# Minimum direct gaps of crystals of three elements, a worked exercise

Consider the following 6 crystals of three elements. Their minimum direct gaps were calculated using Quantum ESPRESSO at the RPBE level, and the results are given in the table. All geometries were taken from earlier relaxations with PBE+D3(BJ). The mean atomic mass listed here is fixed by the formula and is not part of the computed data.

| crystal | structure | mean atomic mass (u) | minimum direct gap (eV) |
|---|---|---|---|
| Al2TeSe | R3m | 65.1 | 1.405 |
| GaInS2 | P-6m2 | 62.2 | 1.147 |
| GaInTe2 | P-6m2 | 109.9 | 0.330 |
| AlB5N6 | P-6m2 | 13.8 | 2.674 |
| GaInSe2 | P-6m2 | 85.6 | 0.550 |
| MoSeS | P-6m2 | 69.0 | 1.432 |

At one end of the range of minimum direct gaps stands AlB5N6, with 2.674 eV. At the other end is GaInTe2, with 0.330 eV. The mean atomic mass and the minimum direct gap broadly move in opposite directions: the crystals with a higher mean atomic mass are, for the most part, those with a smaller minimum direct gap. Compare MoSeS with GaInS2. The mean atomic mass of MoSeS is higher (69.0 u against 62.2 u), while its minimum direct gap is larger (1.432 eV against 1.147 eV).